Crystals that contain cobalt: formation energy, elastic constant C13 and elastic constant C33

This table holds calculated formation energy, elastic constant C13 and elastic constant C33 for 10 crystals that contain cobalt. The method is PET-OMat-S, and the program is UPET 0.3.1.

| crystal | structure | formation energy (eV/atom) | C13 (GPa) | C33 (GPa) |
|---|---|---|---|---|
| Mn4CoNi2Pt | P4mm | -0.133 | 151 | 196.81 |
| Co2NiIrGe4 | P4/mmm | -0.016 | 128 | 173.04 |
| ZnFe2Co | P4/mmm | -0.001 | 127 | 205.78 |
| TaNbCo9W | R3m | -0.170 | 124 | 423.92 |
| Co3Pd | P-6m2 | 0.063 | 104 | 318.60 |
| ZrCo6SiGe5 | P-6m2 | -0.376 | 92 | 427.47 |
| Co3Ni2 | P-3m1 | 0.004 | 81 | 335.45 |
| Fe2Co3Ni2Pt | R3m | 0.029 | 79 | 347.19 |
| Mn2CoCuSb2 | R3m | -0.040 | 58 | 163.17 |
| SrCo2SeC | I4mm | -0.318 | 40 | 147.56 |

The formation energy ranges from -0.376 eV/atom for ZrCo6SiGe5 up to 0.063 eV/atom for Co3Pd. Between the formation energy and the elastic constant C13 there is no clear pattern here.